The table lists volume per atom and maximum zone-centre phonon frequency without LO shift for 19 crystals that contain gallium. I calculated every value with LDA, running the unnamed code. Compared with measurements, volumes from LDA are usually slightly too small, and the densities correspondingly slightly too large.

```
crystal       structure  volume per atom (Å³)  max. phonon at Γ, no LO shift (cm⁻¹)
GaCuO2             R-3m                 10.53                                 732.3
GaCuTeSe     I2_12_12_1                 23.30                                 227.6
GaCu3        Cu3Au type                 11.57                                 243.6
ScAlGa2O6            Cm                 10.45                                 763.8
Lu3GaInN5           R3m                 11.90                                 608.2
GaIn3N4            P3m1                 14.05                                 670.1
LiGaO2         P6_3/mmc                 10.44                                 965.0
GaS                R-3m                 20.63                                 364.2
GaBiTeO2           I4mm                 16.75                                 491.1
GaIn3S4           I-42m                 22.30                                 358.5
GaPt3        Cu3Au type                 14.42                                 202.8
AlGaIn2O6         P-6m2                 10.91                                 736.6
GaAgO2         P6_3/mmc                 11.49                                 711.6
GaAg3        Cu3Au type                 15.79                                 179.3
Ti2Ga          P6_3/mmc                 15.04                                 308.3
GaCuO2         P6_3/mmc                 10.53                                 777.7
Ga2O3              R-3c                  9.41                                 694.1
Al3GaO6              R3                  8.59                                 735.9
AlGa4In3As8         R3m                 24.01                                 349.5
```

Crystals with a higher maximum zone-centre phonon frequency without LO shift mostly have a smaller volume per atom, though not in every case. GaBiTeO2 doesn't follow this. Its maximum zone-centre phonon frequency without LO shift is higher than that of GaCu3 (491.1 cm⁻¹ against 243.6 cm⁻¹), yet its volume per atom, 16.75 Å³, is larger than the 11.57 Å³ of GaCu3. The 9 crystals that contain oxygen have a mean volume per atom of 11.01 Å³, and the others one of 17.30 Å³.